### Point defects in crystals that contain rhodium compared by density of states near the Fermi level and maximum shift of a host atom

The table lists density of states near the Fermi level and maximum shift of a host atom for 12 point defects in crystals that contain rhodium. All values were calculated with PBEsol in VASP 6.6.1.

```
crystal,crystal structure,defect,DOS within 0.4 eV of the Fermi level (states/eV per atom),max. shift of a host atom (Å)
Al3NiRh2,P-3m1,"Al vacancy (8-fold site), cell of 35 atoms",0.49,0.040
CuRh2S4,spinel,"Cu vacancy, cell of 27 atoms",0.57,0.041
Al2NiRh,P4/mmm,"Ni-on-Rh antisite, cell of 32 atoms",0.43,0.042
PtRh,R-3m,"Rh vacancy, cell of 31 atoms",1.55,0.061
Ga2RhRu,Heusler,"Ga-on-Ru antisite, cell of 32 atoms",0.27,0.095
Rh2P,antifluorite,"Rh-on-P antisite, cell of 24 atoms",0.53,0.104
NdRh2Si2,I4/mmm,"Rh vacancy, cell of 24 atoms",0.48,0.189
CuRh2Se4,spinel,"Rh vacancy, cell of 27 atoms",0.52,0.210
NiRhAs,P4/nmm,"As-on-Ni antisite, cell of 24 atoms",0.39,0.241
LiAl2Rh,Heusler,"Al vacancy, cell of 31 atoms",0.37,0.278
RhO2,P4_2/mnm,"B interstitial, cell of 25 atoms",0.48,0.313
ThRh3,Cu3Au type,"Th interstitial, cell of 33 atoms",0.94,0.602
```

Here the maximum shift of a host atom of a crystal does not help to predict its density of states near the Fermi level. At the top for maximum shift of a host atom stands the Th interstitial in ThRh3, with 0.602 Å. At the bottom stands the Al vacancy in Al3NiRh2, with 0.040 Å.